The shear modulus, volume per atom and maximum zone-centre phonon frequency without LO shift given here for 11 crystals of space group Cm are calculated values, obtained with MACE-MPA-0 in MACE.

| crystal | shear modulus (GPa) | volume per atom (Å³) | max. phonon at Γ, no LO shift (cm⁻¹) |
|---|---|---|---|
| GeSn3Pb4 | 7.7 | 37.396 | 167.57 |
| MnCd5Te4Se2 | 13.1 | 33.768 | 195.94 |
| Sb4Te5Se | 12.3 | 33.397 | 174.49 |
| Mg5MnTe4Se2 | 13.2 | 31.727 | 256.30 |
| In6AsP5 | 17.8 | 26.972 | 405.75 |
| Ga3In2As3P2 | 29.6 | 24.805 | 327.86 |
| Si4Ge7Sn | 39.9 | 23.293 | 396.82 |
| Al4As2PN | 31.1 | 18.814 | 567.03 |
| Hf2Al3Cu | 62.8 | 16.915 | 398.18 |
| TaNbN | 98.6 | 13.687 | 585.05 |
| Ni4SiGe3 | 60.7 | 13.297 | 341.58 |

The highest shear modulus in the table is found for TaNbN (98.6 GPa), the lowest for GeSn3Pb4 (7.7 GPa). A higher shear modulus is in general accompanied by a smaller volume per atom. The tendency is not followed by MnCd5Te4Se2 and Sb4Te5Se. Although the shear modulus of MnCd5Te4Se2 is higher (13.1 GPa against 12.3 GPa), its volume per atom is larger than that of Sb4Te5Se (33.768 Å³ against 33.397 Å³). A mean shear modulus of 12.9 GPa is found for the 3 crystals that contain selenium. The others average 43.5 GPa.

These results do not indicate whether every crystal listed can be made, and some of the crystals exist only on paper.